# Density, elastic constant C13 and elastic constant C33 in a set of crystals of space group P-4m2 that contain germanium

For 10 crystals of space group P-4m2 that contain germanium, the density, elastic constant C13 and elastic constant C33 were calculated with SevenNet-l3i5, using SevenNet, and are listed in the table. The mean atomic mass in the table follows from the chemical formula alone.

```
crystal	density (g/cm³)	C13 (GPa)	C33 (GPa)	mean atomic mass (u)
NiIrRu2Ge2	11.7	207.9	373.4	99.7
SiGe3	4.5	52.8	108.6	61.5
GeSn2C	6.0	63.5	103.8	80.5
NiPd2SiGe2	8.1	141.2	160.6	74.1
Ge3Pb	6.2	41.8	73.4	106.3
GeSnC14	4.9	177.3	427.4	22.5
GePb2C	8.0	38.1	66.0	124.8
Co2NiIrGe2	10.8	141.5	311.2	85.7
NiPt2IrGe2	14.6	158.2	276.6	131.1
La2MnCoGe2	7.0	50.0	90.3	89.5
```

At 427.4 GPa, the elastic constant C33 of GeSnC14 is the highest in the set. At the other end is GePb2C, with 66.0 GPa. On the whole, the elastic constant C13 and the elastic constant C33 rise together: a higher elastic constant C13 mostly goes with a higher elastic constant C33. One exception is NiIrRu2Ge2. Its elastic constant C13 of 207.9 GPa is higher than the 177.3 GPa of GeSnC14, but its elastic constant C33, 373.4 GPa, is lower than that of GeSnC14, 427.4 GPa. The crystals NiPd2SiGe2 and Co2NiIrGe2 have nearly the same elastic constant C13 (141.2 GPa and 141.5 GPa), but clearly different values of the elastic constant C33: 160.6 GPa and 311.2 GPa.